Computed defect formation energy and maximum gap near the Fermi level of lithium interstitials in crystals that contain chlorine

For 7 lithium interstitials in crystals that contain chlorine we calculated the defect formation energy and maximum gap near the Fermi level with PBE in VASP, and the table collects the results.

```
crystal    crystal structure                                                                      defect  defect formation energy (eV)  max. gap near the Fermi level (eV)
Cs2PtCl6               Fm-3m                                           Li interstitial, cell of 37 atoms                          -1.3                                 1.8
CsRbZrCl6              F-43m                                           Li interstitial, cell of 37 atoms                          -0.5                                 3.6
Li2BrCl               P4/mmm                                           Li interstitial, cell of 33 atoms                           2.0                                 4.3
LaCl3                 P6_3/m                                           Li interstitial, cell of 25 atoms                          -0.1                                 4.4
MgH4Cl2O2               C2/m                                           Li interstitial, cell of 37 atoms                           1.2                                 5.1
CsCaCl3                 Cmmm  Li interstitial, −1.5% biaxial strain in the (110) plane, cell of 31 atoms                           1.9                                 5.3
LiCl               rock salt                                           Li interstitial, cell of 55 atoms                           3.1                                 6.2
```

As a rough pattern, crystals with a higher defect formation energy also tend to have a larger maximum gap near the Fermi level, though not every pair follows it. One pair that breaks the pattern is the Li interstitial in Li2BrCl and the Li interstitial in MgH4Cl2O2. The defect formation energy of the Li interstitial in Li2BrCl is 2.0 eV and that of the Li interstitial in MgH4Cl2O2 is 1.2 eV, yet the maximum gap near the Fermi level of the Li interstitial in Li2BrCl, 4.3 eV, is smaller than the 5.1 eV of the Li interstitial in MgH4Cl2O2. Averaged over the 3 crystals that contain caesium, the defect formation energy is 0.0 eV. Over the remaining crystals it is 1.6 eV. The defect formation energy spans from -1.3 eV for the Li interstitial in Cs2PtCl6 up to 3.1 eV for the Li interstitial in LiCl. The energies refer to neutral defects, where atoms are exchanged with the pure elements.